We calculated the Fermi velocity and density of states near the Fermi level of 10 crystals that contain carbon with AM05, using Elk, and the results are given below. Structural relaxation had been done separately, with PBEsol. The mean atomic mass was derived from the formula rather than computed.

| crystal | structure | mean Fermi velocity (×10⁵ m/s) | DOS within 0.2 eV of the Fermi level (states/eV per atom) | mean atomic mass (u) |
|---|---|---|---|---|
| NbVC | P3m1 | 2.368 | 0.593 | 52.0 |
| Sc2C | CdI2 type | 2.160 | 0.889 | 34.0 |
| VMoC2 | R-3m | 5.171 | 0.555 | 42.7 |
| TaVC2 | R-3m | 5.026 | 0.397 | 64.0 |
| Nb2C | CdI2 type | 3.007 | 0.475 | 65.9 |
| ZrTaC2 | R-3m | 7.286 | 0.281 | 74.0 |
| TiNbC2 | P4/mmm | 6.423 | 0.319 | 41.2 |
| Ta2C | CdI2 type | 4.409 | 0.232 | 124.6 |
| V2C | CdI2 type | 2.119 | 0.526 | 38.0 |
| NbWC | P3m1 | 6.397 | 0.354 | 96.3 |

On the whole, the density of states near the Fermi level fell as the Fermi velocity rose, though not in every case. NbWC and Ta2C went against this. NbWC had the higher Fermi velocity, 6.397 ×10⁵ m/s against 4.409 ×10⁵ m/s, but its density of states near the Fermi level, 0.354 states/eV per atom, was higher than the 0.232 states/eV per atom of Ta2C. NbVC and V2C likewise departed from the tendency. With 2.368 ×10⁵ m/s, NbVC had a higher Fermi velocity than V2C, which had 2.119 ×10⁵ m/s, but the density of states near the Fermi level of NbVC (0.593 states/eV per atom) was higher than that of V2C (0.526 states/eV per atom). Of all entries, the Fermi velocity was highest for ZrTaC2 (7.286 ×10⁵ m/s) and lowest for V2C (2.119 ×10⁵ m/s). With almost equal Fermi velocity (2.160 ×10⁵ m/s for Sc2C, 2.119 ×10⁵ m/s for V2C), the two differed clearly in density of states near the Fermi level, at 0.889 states/eV per atom and 0.526 states/eV per atom. The Fermi velocity increased steadily along V2C 2.119 ×10⁵ m/s, Nb2C 3.007 ×10⁵ m/s, Ta2C 4.409 ×10⁵ m/s, where only one element changed down its group.